## Transverse speed of sound, longitudinal speed of sound, formation energy and shear modulus of crystals that contain calcium

For 15 crystals that contain calcium, the transverse speed of sound, longitudinal speed of sound, formation energy and shear modulus were calculated with MACE-MPA-0. The program used was MACE. The table below shows the results.

| crystal | transverse speed of sound (km/s) | longitudinal speed of sound (km/s) | formation energy (eV/atom) | shear modulus (GPa) |
|---|---|---|---|---|
| CaEu (WC type) | 1.619 | 2.755 | 0.004 | 10 |
| SrCaCd2 (Heusler) | 1.858 | 3.181 | -0.339 | 16 |
| Ca8Bi4SO (Cmmm) | 2.384 | 3.963 | -1.373 | 27 |
| CaZnCu4 (P-6m2) | 2.375 | 4.458 | -0.154 | 36 |
| CaNi3C (Pm-3m) | 2.575 | 5.738 | -0.053 | 41 |
| CaMgV2P4 (P4/mmm) | 3.522 | 6.076 | -0.342 | 43 |
| CaRu2PbO6 (Imm2) | 2.469 | 5.430 | -1.498 | 45 |
| Ca2PbO4 (Pbam) | 2.975 | 5.499 | -2.304 | 52 |
| Ca2TaBiO6 (C2/m) | 2.809 | 5.560 | -2.691 | 52 |
| Ca4SeO3 (Pm-3m) | 4.065 | 6.914 | -2.463 | 55 |
| Ca10ZnCdO12 (C2/m) | 3.936 | 6.936 | -2.786 | 60 |
| Ca2GeO4 (Pbam) | 4.035 | 7.157 | -2.596 | 68 |
| BaCaHf2O6 (P4/mmm) | 3.444 | 6.184 | -3.461 | 87 |
| CaGeO3 (cubic perovskite) | 4.866 | 7.937 | -2.329 | 116 |
| SrCaGe2O6 (Pmma) | 4.606 | 7.583 | -2.338 | 116 |

The highest formation energy in the table belongs to CaEu (0.004 eV/atom), and the lowest to BaCaHf2O6 (-3.461 eV/atom). The formation energy and the shear modulus tend to move in opposite directions: a higher formation energy usually goes with a lower shear modulus. Compare CaGeO3 and Ca2TaBiO6. CaGeO3 has the higher formation energy, -2.329 eV/atom against -2.691 eV/atom. Its shear modulus, however, is higher: 116 GPa against 52 GPa. Ca2PbO4 and SrCaGe2O6 have nearly the same formation energy (-2.304 eV/atom and -2.338 eV/atom), but clearly different shear moduli (52 GPa and 116 GPa). Averaged over the 10 crystals that contain oxygen, the formation energy is -2.384 eV/atom. Averaged over the rest, it is -0.177 eV/atom.